Table of band gap and formation energy, calculated with PBE+D3(BJ) in Quantum ESPRESSO, covering 10 crystals of space group Cm. The mean atomic mass is not a calculated result but follows from the formula. Band gaps from PBE+D3(BJ) are usually smaller than measured ones. These calculations do not show whether all of these crystals can be made. Some exist only on paper.

| crystal | band gap (eV) | formation energy (eV/atom) | mean atomic mass (u) |
|---|---|---|---|
| Bi2I3Br3 | 2.297 | -0.8806 | 129.8 |
| AlB3PN3 | 1.206 | -0.5512 | 16.6 |
| AlInSe2 | 1.154 | -0.5254 | 74.9 |
| AlGa2In3Se4S2 | 0.851 | -0.5783 | 74.2 |
| In3Se2S | 0.454 | -0.5168 | 89.1 |
| GaAsP2 | 0.363 | -0.0320 | 51.6 |
| GeSnBi3SbTe8 | 0.224 | -0.1943 | 140.1 |
| In4Te2SeS | 0.184 | -0.3758 | 103.2 |
| Bi3SbTe6 | 0.159 | -0.2021 | 151.4 |
| InBiSb2Te6 | 0.000 | -0.1812 | 133.3 |

The largest band gap in the table is that of Bi2I3Br3 (2.297 eV), the smallest that of InBiSb2Te6 (0.000 eV). Where the formation energy is higher, the band gap tends to be smaller. Compare GaAsP2 with Bi3SbTe6: GaAsP2 has the higher formation energy (-0.0320 eV/atom against -0.2021 eV/atom) but the larger band gap (0.363 eV against 0.159 eV).